Calculated net spin moments per atom of crystals that contain lead

VASP calculations with revTPSS provided the net spin moments per atom of the 9 crystals that contain lead in the table. The crystal structures were relaxed beforehand with PBEsol, a different method from the one used for these values. Unlike the other columns, the mean atomic mass is obtained directly from the formula and not from the calculations.

<table>
<tr><th>crystal</th><th>net moment per atom (μB)</th><th>mean atomic mass (u)</th></tr>
<tr><td>SrRu2PbO6 (Imm2)</td><td>0.37</td><td>59</td></tr>
<tr><td>CaFePbBiO6 (F-43m)</td><td>0.29</td><td>61</td></tr>
<tr><td>ZrRuPb2O6 (I4/m)</td><td>0.20</td><td>70</td></tr>
<tr><td>SrZrRuPbO6 (I-4)</td><td>0.20</td><td>58</td></tr>
<tr><td>ZnCoPb2O4 (P4/mmm)</td><td>0.22</td><td>75</td></tr>
<tr><td>CaVPbO4 (I4mm)</td><td>0.14</td><td>52</td></tr>
<tr><td>Fe2Pb (P6_3/mmc)</td><td>1.58</td><td>106</td></tr>
<tr><td>HfRuPb2O6 (I4/m)</td><td>0.20</td><td>79</td></tr>
<tr><td>VPb2BiO6 (P4/mmm)</td><td>0.10</td><td>77</td></tr>
</table>

Of the crystals listed, Fe2Pb has the largest net spin moment per atom (1.58 μB) and VPb2BiO6 the smallest (0.10 μB). No clear relation between the mean atomic mass and the net spin moment per atom is apparent in the table.